## Crystals of four elements: band gaps

For 11 crystals of four elements, the table reports the band gaps. These are calculated values: VASP 6.6.1 was used with HSEsol throughout. The geometries were not relaxed with the method used for the values here, but with PBEsol. The column with the mean atomic mass is derived from the formula of each crystal rather than calculated.

```
crystal     structure  band gap (eV)  mean atomic mass (u)
Li6HS2I            C2            3.9                    23
NaInSi2O6        C2/c            5.4                    29
Ti2NClF2         Pmmm            0.0                    31
AlGaPN           P3m1            0.0                    35
Ba2CaB2O6        C2/m            5.8                    39
Al3Ga2InP6         Cm            2.1                    43
Sc2CuAgCl8        P-4            3.9                    45
AlInAg2O4       P-31m            2.2                    53
Y2CuAgCl8         P-4            4.5                    53
La3Lu4YO12         Pm            6.3                    70
BaSn2PbSe6     P4/mmm            0.0                   106
```

Knowing the mean atomic mass of a crystal in this set does not tell you much about its band gap. Averaged over the 4 crystals that contain oxygen, the band gap is 4.9 eV. For the remaining crystals the mean is 2.1 eV.